Using VASP with PBE, we calculated the minimum direct gap, mean nearest-neighbour distance and refractive index for 10 crystals that contain sodium. The table shows what came out. We list the mean atomic mass for reference. It is worked out from the formula, not from the calculations.

| crystal | structure | minimum direct gap (eV) | mean nearest-neighbour distance (Å) | mean atomic mass (u) | long-wavelength refractive index |
|---|---|---|---|---|---|
| NaLiCl2O8 | Amm2 | 5.7 | 1.595 | 19.07 | 1.489 |
| RbNaF2 | R-3m | 5.6 | 2.548 | 36.61 | 1.425 |
| K2NaCl3 | P-3m1 | 5.0 | 3.044 | 34.59 | 1.536 |
| NaAlH4 | I4_1/a | 4.7 | 1.768 | 9.00 | 1.795 |
| NaNbO3 | R3m | 3.4 | 2.024 | 32.78 | 2.264 |
| NaTaO3 | cubic perovskite | 3.0 | 2.155 | 50.39 | 2.282 |
| Cs2NaInCl6 | Fm-3m | 3.0 | 2.831 | 61.63 | 1.679 |
| CsNaTa2O6 | P4/mmm | 2.2 | 2.176 | 61.38 | 2.410 |
| NaO | Immm | 2.1 | 1.957 | 19.49 | 1.543 |
| Na2TaNbO6 | Fm-3m | 1.9 | 2.152 | 41.58 | 2.380 |

On the whole, the minimum direct gap goes down as the refractive index goes up: where the refractive index is higher, the minimum direct gap tends to be smaller. NaNbO3 and NaO go against this. Although NaNbO3 has the higher refractive index of the two, 2.264 against 1.543, its minimum direct gap is larger, 3.4 eV against 2.1 eV.